**Comparing density, mean nearest-neighbour distance and formation energy across crystals of four elements**

For 8 crystals of four elements, we worked out the density, mean nearest-neighbour distance and formation energy. The method was PBEsol, and the program was VASP 6.6.1. The table shows the values. The mean atomic mass is not a calculated result. It follows from the formula.

```
crystal,density (g/cm³),mean atomic mass (u),mean nearest-neighbour distance (Å),formation energy (eV/atom)
HfTi2MoO8 (Cmmm),6.2,42,1.98,-2.9192
HfTiBC (Pmc2_1),9.5,62,2.02,-0.7000
Cs2CoAuF6 (Fm-3m),6.6,64,2.17,-1.9183
HfNb2CN2 (P3m1),10.2,67,2.21,-1.2390
TaNbSiC (Pmm2),9.2,78,2.35,-0.2187
MgZnAsCl (P3m1),3.3,50,2.44,-0.4829
MgHg3Se2S2 (Cm),6.7,106,2.53,-0.4442
Pb4Te2SeS (Pmmm),8.1,149,3.10,-0.4006
```

There is a trend in the table. Crystals with a higher formation energy tend to have a larger mean nearest-neighbour distance. TaNbSiC does not fit the trend when compared with MgHg3Se2S2. It has the higher formation energy of the two (−0.2187 eV/atom and −0.4442 eV/atom). However, its mean nearest-neighbour distance is smaller (2.35 Å and 2.53 Å). Pb4Te2SeS has the largest mean nearest-neighbour distance in the table, at 3.10 Å. HfTi2MoO8 has the smallest mean nearest-neighbour distance, at 1.98 Å.